The table listed the band gaps of 8 crystals that contain zinc, calculated with QSGW in VASP. Before these calculations, all structures had been relaxed using r2SCAN. Mean atomic masses were taken from the composition given by each formula and were not part of the calculated results.

<table>
<tr><th>crystal</th><th>structure</th><th>mean atomic mass (u)</th><th>band gap (eV)</th></tr>
<tr><td>ZnPbO3</td><td>R-3</td><td>64</td><td>2.2</td></tr>
<tr><td>ZnTe</td><td>zinc blende</td><td>96</td><td>2.9</td></tr>
<tr><td>Zn5CdO6</td><td>R32</td><td>45</td><td>3.3</td></tr>
<tr><td>ZnO</td><td>P6_3/mmc</td><td>41</td><td>4.1</td></tr>
<tr><td>ZnSnO3</td><td>R-3</td><td>46</td><td>4.7</td></tr>
<tr><td>TiZnO3</td><td>R-3</td><td>32</td><td>6.0</td></tr>
<tr><td>ZnGeO3</td><td>R-3</td><td>37</td><td>6.1</td></tr>
<tr><td>ZnO2</td><td>Pa-3</td><td>32</td><td>6.1</td></tr>
</table>

Where a single element was replaced by the one below it in its group, the band gap decreased each time (ZnGeO3 6.1 eV, ZnSnO3 4.7 eV, ZnPbO3 2.2 eV). Crystals with a larger band gap tended to have a lower mean atomic mass. An exception was ZnGeO3: its band gap of 6.1 eV was larger than the 6.0 eV of TiZnO3, yet its mean atomic mass, 37 u, was higher than that of TiZnO3, 32 u.